This table holds mean nearest-neighbour distance, Poisson's ratio, longitudinal speed of sound and shear modulus for 12 crystals that contain aluminium, each obtained from PBEsol calculations run in CP2K 2026.2.

```
crystal               mean nearest-neighbour distance (Å)  Poisson's ratio  longitudinal speed of sound (km/s)  shear modulus (GPa)
AlIn2SbAs2 (Imm2)                                  2.6222             0.29                                 4.2                   26
AlPt (P2_13)                                       2.6018             0.32                                 4.9                   82
Al3SbAs2 (P3m1)                                    2.5139             0.26                                 5.3                   34
Al4SbAs3 (I-42m)                                   2.5067             0.26                                 5.4                   36
Al4As3P (P-43m)                                    2.4284             0.27                                 6.1                   40
AlWN2 (P3m1)                                       1.8969             0.32                                 6.5                  103
Al2Cu (antifluorite)                               2.4910             0.26                                 6.6                   59
TiNbAl2 (P4/mmm)                                   2.8170             0.30                                 6.6                   64
AlRu (CsCl type)                                   2.5873             0.27                                 6.8                  114
Al2CoRu (P4/mmm)                                   2.5134             0.26                                 7.0                  116
Al2Ru (I4/mmm)                                     2.5909             0.21                                 7.4                  127
NbAl3 (I4/mmm)                                     2.7125             0.17                                 7.8                  109
```

A higher shear modulus tends to go with a higher longitudinal speed of sound in this set. AlPt and Al4As3P go against this: AlPt has the higher shear modulus (82 GPa against 40 GPa), yet its longitudinal speed of sound is lower, 4.9 km/s against 6.1 km/s.

Another case is Al2CoRu against NbAl3. The shear modulus is 116 GPa for Al2CoRu and 109 GPa for NbAl3, so Al2CoRu has the higher shear modulus. Its longitudinal speed of sound, however, is lower, at 7.0 km/s compared with 7.8 km/s for NbAl3. The shear modulus is highest for Al2Ru at 127 GPa and lowest for AlIn2SbAs2 at 26 GPa.